# Table of mean nearest-neighbour distance, formation energy and density for crystals of space group Pmma

For 11 crystals of space group Pmma, the mean nearest-neighbour distance, formation energy and density were calculated with PBE, using VASP 6.6.1, and are listed below. The calculations do not determine the mean atomic mass, which the formula gives. PBE tends to overestimate volumes slightly. The resulting densities are therefore slightly underestimated.

```
crystal	mean nearest-neighbour distance (Å)	formation energy (eV/atom)	mean atomic mass (u)	density (g/cm³)
MgHfAl2O6	1.93	-3.00	35.28	6.0
ZnGeSnO4	2.06	-1.29	45.82	5.6
InCu3O2	1.96	-0.42	56.24	5.8
HfTiW2O8	2.00	-2.46	60.17	8.6
ZrTiCu2	2.60	-0.06	66.55	6.8
InAg3O2	2.13	-0.20	78.40	6.5
TiNbRu2	2.65	-0.48	85.73	9.3
PdGe	2.56	-0.16	89.53	8.2
LiW	2.57	0.63	95.39	9.8
ZrHfCu2	2.65	-0.13	99.20	9.5
InAu3O2	2.12	-0.12	122.95	10.1
```

Along InCu3O2 1.96 Å, InAg3O2 2.13 Å, InAu3O2 2.12 Å, where only one element changes down its group, the mean nearest-neighbour distance shows no steady trend. Crystals with a higher mean atomic mass tend to have a larger mean nearest-neighbour distance. The tendency does not hold for InAu3O2 compared with ZrTiCu2. Although the mean atomic mass of InAu3O2 is higher, at 122.95 u against 66.55 u, its mean nearest-neighbour distance of 2.12 Å is smaller than the 2.60 Å of ZrTiCu2.